# Calculated band gap, effective electron mass and mean nearest-neighbour distance of crystals that contain thorium

This table gives calculated band gap, effective electron mass and mean nearest-neighbour distance for 6 crystals that contain thorium. The calculations used rVV10 and were run in VASP 6.6.1.

```
crystal,structure,band gap (eV),electron mass (mₑ),mean nearest-neighbour distance (Å)
ThCa2HfBr12,Pmm2,1.1,1.155,2.92
ThSe3,P2_1/m,0.9,0.392,2.73
ThSe2S,Pm,0.9,0.399,2.65
Th2Se3S3,Pm,1.4,0.523,2.60
Th2SeS5,Pm,1.4,0.514,2.54
ThS3,P2_1/m,1.8,0.670,2.50
```

Values of the mean nearest-neighbour distance extend from 2.92 Å in the case of ThCa2HfBr12 to 2.50 Å in the case of ThS3. There is a general tendency for the band gap to be smaller when the mean nearest-neighbour distance is larger. Compared with ThSe2S, ThCa2HfBr12 has a larger mean nearest-neighbour distance (2.92 Å versus 2.65 Å) but a larger band gap (1.1 eV versus 0.9 eV), contrary to the general pattern.